Using VASP 6.6.1 with PBEsol, we computed the mean nearest-neighbour distance and density of 7 crystals of four elements, and the table reports the results. Only the mean atomic mass is not a computed quantity here, as it is determined by the formula.

```
crystal,mean nearest-neighbour distance (Å),density (g/cm³),mean atomic mass (u)
Zn2GaAgS4 (I-4),2.3245,4.518,54.6
Ta2NbV3N6 (P31m),1.8945,8.245,57.6
Li4La4SiGe5 (Cm),2.7157,5.549,69.6
Hf2NbVN4 (P-1),2.1128,10.893,69.6
TaNbCu6S8 (P-42m),2.3163,4.727,57.0
ZrMoCN (P3m1),2.2144,7.799,53.3
NaAl2AgSe4 (I-4),2.4752,4.138,62.6
```

- Of all entries, Li4La4SiGe5 shows the largest mean nearest-neighbour distance and Ta2NbV3N6 the smallest, at 2.7157 Å and 1.8945 Å respectively.
- As a rule, though not without exceptions, the crystals with the higher densities show the smaller mean nearest-neighbour distances.
- Compared with Zn2GaAgS4, Li4La4SiGe5 has a higher density (5.549 g/cm³ versus 4.518 g/cm³) but a mean nearest-neighbour distance that is larger (2.7157 Å versus 2.3245 Å), contrary to the general tendency.